Listed below are 10 crystals of space group C222. Their density, volume per atom and density of states near the Fermi level were calculated in VASP 6.6.1 with r2SCAN. Mean atomic mass comes from the formula alone.

| crystal | density (g/cm³) | volume per atom (Å³) | mean atomic mass (u) | DOS within 0.2 eV of the Fermi level (states/eV per atom) |
|---|---|---|---|---|
| AuPdBi8 | 11.209 | 29.26 | 197.52 | 0.55 |
| Ge5Pb3 | 8.510 | 24.02 | 123.09 | 0.45 |
| InBSb2 | 6.759 | 22.67 | 92.29 | 0.45 |
| HfTa2Ge6 | 10.956 | 16.44 | 108.46 | 0.24 |
| Ti2NbGe6 | 7.250 | 15.89 | 69.38 | 0.32 |
| Ta3Si2Ge4 | 10.590 | 15.50 | 98.84 | 0.35 |
| V2Cl | 5.064 | 15.01 | 45.78 | 0.89 |
| TiTa2Si6 | 7.474 | 14.28 | 64.25 | 0.22 |
| Ta2MoSi6 | 8.211 | 14.07 | 69.60 | 0.27 |
| Ti2TaCo6 | 9.254 | 12.57 | 70.03 | 1.02 |

On the whole, the higher the density, the higher the mean atomic mass. Ta3Si2Ge4 and Ge5Pb3 go against this. Ta3Si2Ge4 has the higher density (10.590 g/cm³ against 8.510 g/cm³) but a lower mean atomic mass (98.84 u against 123.09 u). Ge5Pb3 is less dense than Ta3Si2Ge4 despite its heavier atoms, because they take up more room: 24.02 Å³ per atom against 15.50 Å³. Of all entries, AuPdBi8 has the highest density and V2Cl the lowest density, with 11.209 g/cm³ and 5.064 g/cm³.